### Computed Poisson's ratio, longitudinal speed of sound and formation energy for crystals that contain niobium

For 10 crystals that contain niobium, the Poisson's ratio, longitudinal speed of sound and formation energy were computed with PET-MAD-S 1.6 in UPET 0.3.1, and the results appear in the table.

```
crystal     structure  Poisson's ratio  longitudinal speed of sound (km/s)  formation energy (eV/atom)
TiNbB2         P4/mmm             0.23                                8.03                     -0.5347
Ta3NbP4            C2             0.25                                5.48                     -1.0357
TaNbSiGe         Pmmm             0.33                                5.06                     -0.1914
Ta2Nb2N5           Cm             0.29                                6.57                     -1.2792
NbV2CN2          Amm2             0.26                                8.12                     -0.8153
Ti2NbSi2Ge       P2/m             0.32                                5.84                     -0.4489
NbVSi2           Pmmm             0.31                                6.51                     -0.2631
NbRuMoC         P-6m2             0.32                                6.49                     -0.2012
Nb2AlN3          C2/m             0.27                                8.08                     -1.2045
MgNbMo2          P2/m             0.32                                5.81                      0.1982
```

Crystals with a higher Poisson's ratio mostly had a higher formation energy as well. Not every pair followed this tendency. Ta2Nb2N5 had the higher Poisson's ratio (0.29 against 0.23 for TiNbB2), yet its formation energy was lower: -1.2792 eV/atom against -0.5347 eV/atom. The Poisson's ratio ranged from 0.23 for TiNbB2 to 0.33 for TaNbSiGe. The mean Poisson's ratio was 0.32 for the 3 crystals that contain silicon and 0.28 for the remainder.